**Computed elastic constant C12, mean nearest-neighbour distance and elastic constant C44 across crystals that contain potassium**

This table collects calculated elastic constant C12, mean nearest-neighbour distance and elastic constant C44 for 10 crystals that contain potassium, obtained with rev-vdW-DF2 in CP2K 2026.2.

| crystal | structure | C12 (GPa) | mean nearest-neighbour distance (Å) | C44 (GPa) |
|---|---|---|---|---|
| K3BaSe2I | P4/mmm | 6.6 | 3.36 | 4.6 |
| K3BaSe2Br | P4/mmm | 6.8 | 3.28 | 5.2 |
| K3BaSe2Cl | P4/mmm | 6.9 | 3.22 | 5.6 |
| K2Pb2SbP | P3m1 | 14.0 | 3.06 | 13.8 |
| K2Sn2SbP | P3m1 | 15.4 | 3.01 | 16.0 |
| KSnP | P6_3mc | 17.0 | 2.86 | 16.9 |
| KH | rock salt | 5.4 | 2.81 | 10.7 |
| K2CuAsCl6 | Fm-3m | 27.2 | 2.68 | 14.8 |
| KF | rock salt | 12.5 | 2.67 | 13.4 |
| K2CuPCl6 | Fm-3m | 28.6 | 2.65 | 17.2 |

Where the mean nearest-neighbour distance is larger, the elastic constant C44 is usually lower. Against this tendency, K2Sn2SbP combines a larger mean nearest-neighbour distance than KF (3.01 Å against 2.67 Å) with an elastic constant C44 that is higher (16.0 GPa against 13.4 GPa). The largest mean nearest-neighbour distance in the table belongs to K3BaSe2I (3.36 Å), the smallest to K2CuPCl6 (2.65 Å). Down one group, with everything else unchanged, the mean nearest-neighbour distance rises throughout: K3BaSe2Cl 3.22 Å, K3BaSe2Br 3.28 Å, K3BaSe2I 3.36 Å.